Using the unnamed code at the r2SCAN level, the distance to the site's neighbours, density of states near the Fermi level and change in volume per atom were worked out for 16 point defects in crystals that contain carbon, as the table shows.

```
crystal,crystal structure,defect,mean distance to neighbours (Å),DOS within 0.4 eV of the Fermi level (states/eV per atom),change in volume (%)
TiVRuC,P-3m1,25% Ir,2.8077,0.66,0.227
Ti3AlC,Pm-3m,"In-doped, cell of 35 atoms",3.0017,0.65,0.627
Ni3C,R-3c,"Au-doped, cell of 32 atoms",2.1267,0.54,2.696
Ta2WMoC4,Amm2,"N-doped, cell of 24 atoms",2.2342,0.47,-0.524
Ti2SnC,P6_3/mmc,"12.5% B, +1.6% biaxial strain in the (0001) plane",2.1894,0.45,0.381
Ta3SiC2,P6_3/mmc,6.25% B,2.2393,0.42,0.344
Ta3CN2,R32,"Mo-doped, cell of 24 atoms",2.2292,0.38,-0.691
TiTaNbC3,P3m1,"Sn-doped, cell of 24 atoms",2.2636,0.29,1.519
Th3B2C3,P2/m,"S-doped, cell of 32 atoms",1.7494,0.29,0.294
TaC,rock salt,"Na-doped, cell of 54 atoms",2.3015,0.26,0.252
Zr3Ta2C5,R-3m,20% N,2.3225,0.25,-1.486
Hf2TiNbC4,C2/m,"Cl-doped, cell of 32 atoms",2.5082,0.25,3.015
Hf5C3N2,R-3m,"O-doped, cell of 30 atoms",2.3858,0.21,-0.384
TiC,rock salt,"Si-doped, cell of 54 atoms",2.3369,0.15,2.037
Hf2TiC3,I4/mmm,"N-doped, cell of 30 atoms",2.2837,0.14,-0.428
Si9GeC4,Cm,"Ga-doped, cell of 28 atoms",1.9841,0.10,-0.043
```

There was no obvious pattern connecting the density of states near the Fermi level to the change in volume per atom in this set. No crystal in the table exceeded the density of states near the Fermi level of TiVRuC with 25% Ir, which came to 0.66 states/eV per atom, and none fell below the 0.10 states/eV per atom of Ga-doped Si9GeC4. Among the 3 crystals that contain hafnium, the density of states near the Fermi level averaged 0.20 states/eV per atom, against 0.38 states/eV per atom among the rest.